### Crystals that contain oxygen: density of states near the Fermi level, maximum atomic spin moment and degree of spin polarisation near the Fermi level

We calculated the density of states near the Fermi level, maximum atomic spin moment and degree of spin polarisation near the Fermi level for 11 crystals that contain oxygen using MS2 in VASP 6.6.1, and the results are gathered in the table. Be aware that the structures were not relaxed with the same method. The relaxation was done earlier with PBEsol.

| crystal | structure | DOS within 0.2 eV of the Fermi level (states/eV per atom) | max. spin moment of an atom (μB) | degree of spin polarisation (%) |
|---|---|---|---|---|
| MnGa2SnO6 | P-6m2 | 0.17 | 3.7 | 14.59 |
| MnGa2PbO6 | P-6m2 | 0.11 | 3.7 | 24.70 |
| TiTaO4 | Cmmm | 0.45 | 0.5 | 63.92 |
| VCuTeO | P4/nmm | 0.27 | 2.0 | 68.39 |
| Ba2TaRuO6 | P4/mmm | 0.21 | 0.8 | 70.64 |
| ZrRuPb2O6 | Amm2 | 0.20 | 1.4 | 86.62 |
| Nd2HgSnO6 | P4/mmm | 0.52 | 2.9 | 91.75 |
| KLaHfFeO6 | F-43m | 0.35 | 1.6 | 100.00 |
| La2AlFeO6 | I4/m | 0.49 | 0.8 | 100.00 |
| NdClO | P4/nmm | 1.33 | 2.7 | 100.00 |
| TiVO4 | Cmmm | 0.52 | 1.0 | 100.00 |

There is a general tendency for a higher density of states near the Fermi level to go with a higher degree of spin polarisation near the Fermi level. Do not expect it to hold for every pair. TiTaO4 runs against this trend. Its density of states near the Fermi level is higher than that of ZrRuPb2O6 (0.45 states/eV per atom against 0.20 states/eV per atom), yet its degree of spin polarisation near the Fermi level is lower (63.92 % against 86.62 %).

Not every crystal here has been made, and these calculations cannot tell which ones can be. Some exist only on paper.